Computed density and volume per atom, crystals of three elements

Here we list 17 crystals of three elements together with their density and volume per atom. The values are results of MACE-MPA-0 calculations that we run in MACE.

| crystal | structure | density (g/cm³) | volume per atom (Å³) |
|---|---|---|---|
| SrSnPb2 | P4/mmm | 8.289 | 31.1 |
| RbTaO3 | R3m | 7.597 | 13.7 |
| CoNiSi2 | Pmc2_1 | 6.084 | 11.9 |
| Ba3Al2Si2 | Immm | 3.952 | 31.3 |
| CeNi2Ge2 | I4/mmm | 8.029 | 16.7 |
| LaZnNi4 | P-6m2 | 8.102 | 15.0 |
| CaTiO3 | R-3 | 3.630 | 12.4 |
| Ge2Bi2O7 | Fd-3m | 8.321 | 12.2 |
| Ti8C3N | C222 | 4.538 | 13.2 |
| Zn6Te5Se | C2 | 5.340 | 28.7 |
| Fe2Ni3Pt | P4/mmm | 10.914 | 12.2 |
| MnHgF4 | P-43m | 4.735 | 19.4 |
| LiTaF6 | R-3 | 3.882 | 16.1 |
| TaNbC2 | Imm2 | 10.540 | 11.7 |
| BaHfS3 | P6_3/mmc | 5.213 | 26.2 |
| MgNiO2 | P3m1 | 4.919 | 9.7 |
| SiSnC3 | R3m | 5.141 | 11.8 |

Sorting by density does not bring the volume per atom values into any clear order. The density follows from two numbers: the mean atomic mass and the volume per atom. Dividing the first, in u, by the second, in Å³, and multiplying by 1.6605 yields g/cm³.

BaHfS3 and SiSnC3 have nearly the same density (5.213 g/cm³ and 5.141 g/cm³), but clearly different volumes per atom (26.2 Å³ and 11.8 Å³). At the top of the range for volume per atom stands Ba3Al2Si2 with 31.3 Å³. At the bottom stands MgNiO2 with 9.7 Å³.